### Overview of volume per atom, density and formation energy in crystals of space group R3m

We ran PBE calculations in CP2K for 10 crystals of space group R3m, and the table shows the resulting volume per atom, density and formation energy. The mean atomic mass is not a calculated result. It follows directly from the formula.

| crystal | volume per atom (Å³) | density (g/cm³) | formation energy (eV/atom) | mean atomic mass (u) |
|---|---|---|---|---|
| HgSnBi2 | 40.56 | 7.545 | 0.120 | 184.3 |
| Bi5Sb3 | 35.77 | 8.184 | 0.001 | 176.3 |
| MgSiSb2 | 32.24 | 3.811 | 0.089 | 74.0 |
| BiAs | 28.83 | 8.177 | -0.035 | 142.0 |
| HgSnTeS | 27.13 | 7.329 | -0.148 | 119.7 |
| Zn5Se2S3 | 21.66 | 4.453 | -0.787 | 58.1 |
| Si5C2 | 15.13 | 2.578 | 0.617 | 23.5 |
| AlIn3N4 | 14.85 | 5.973 | -0.197 | 53.4 |
| CoPtRu2Si8 | 14.84 | 6.347 | -0.311 | 56.7 |
| Si3C2 | 11.76 | 3.058 | 0.481 | 21.7 |

- If you sort by volume per atom, HgSnBi2 comes out on top with 40.56 Å³, while Si3C2 sits at the bottom with 11.76 Å³.
- Crystals with a higher mean atomic mass tend to have a larger volume per atom as well, though not in every case.
- An example that goes the other way: the mean atomic mass of CoPtRu2Si8 (56.7 u) is higher than that of Si5C2 (23.5 u), and still CoPtRu2Si8 has a smaller volume per atom, 14.84 Å³ compared with 15.13 Å³.